For 8 crystals of space group R3m, the table gives the volume per atom and density. These are calculated values, obtained with LDA in SIESTA. The mean atomic mass is included for reference and follows from the formula, not from any calculation.

```
crystal     mean atomic mass (u)  volume per atom (Å³)  density (g/cm³)
Si5GeC4                    26.11                  12.0             3.60
InB4P5                     31.29                  13.6             3.81
InB4As5                    53.27                  16.1             5.49
Al5Sb2As2P                 55.92                  24.5             3.79
Zn5Se2S3                   58.10                  20.2             4.77
InB4Sb5                    76.69                  20.6             6.18
GaTe                       98.66                  29.1             5.62
GePb2C                    124.76                  24.7             8.38
```

The density is highest for GePb2C, with 8.38 g/cm³, and lowest for Si5GeC4, with 3.60 g/cm³. On the whole, a higher mean atomic mass goes with a higher density, but not in every case. One exception is Al5Sb2As2P, with a mean atomic mass of 55.92 u and a density of 3.79 g/cm³, compared with InB4P5, with a mean atomic mass of 31.29 u and a density of 3.81 g/cm³. Its mean atomic mass is higher, but its density is lower. Along InB4P5 3.81 g/cm³, InB4As5 5.49 g/cm³, InB4Sb5 6.18 g/cm³, where one element moves down its group and the rest stays the same, the density goes up at every step.